**Calculated net spin moment per atom and density of states near the Fermi level for crystals of two elements**

The table holds calculated net spin moment per atom and density of states near the Fermi level for 11 crystals of two elements. All runs used PBE in Quantum ESPRESSO 7.5.

```
crystal,structure,net moment per atom (μB),DOS within 0.2 eV of the Fermi level (states/eV per atom)
CrNi3,R-3m,0.279,1.516
Ni2Pd,P-3m1,0.558,1.763
Fe2Au3,I4/mmm,1.206,0.729
Ni3Pt5,Cmm2,0.519,1.555
FeNi3,Pmmn,1.175,0.891
CoRu4,R-3m,0.296,1.294
Fe2Co3,I4/mmm,2.145,0.721
Mn2Ru3,Immm,0.669,1.149
Mn2Sn,P6_3/mmc,2.109,0.617
MnNi3,Cu3Au type,1.219,0.966
NiCu,P4/nmm,0.236,1.079
```

- The density of states near the Fermi level is highest for Ni2Pd and lowest for Mn2Sn, at 1.763 states/eV per atom and 0.617 states/eV per atom respectively.
- On the whole, a larger net spin moment per atom mostly comes with a lower density of states near the Fermi level here.
- I note an exception in Ni2Pd and NiCu. The net spin moment per atom is 0.558 μB for Ni2Pd and 0.236 μB for NiCu, and the density of states near the Fermi level is 1.763 states/eV per atom and 1.079 states/eV per atom, so the density of states near the Fermi level of Ni2Pd is higher.
- The 3 crystals that contain iron have a mean density of states near the Fermi level of 0.780 states/eV per atom. The others average 1.242 states/eV per atom.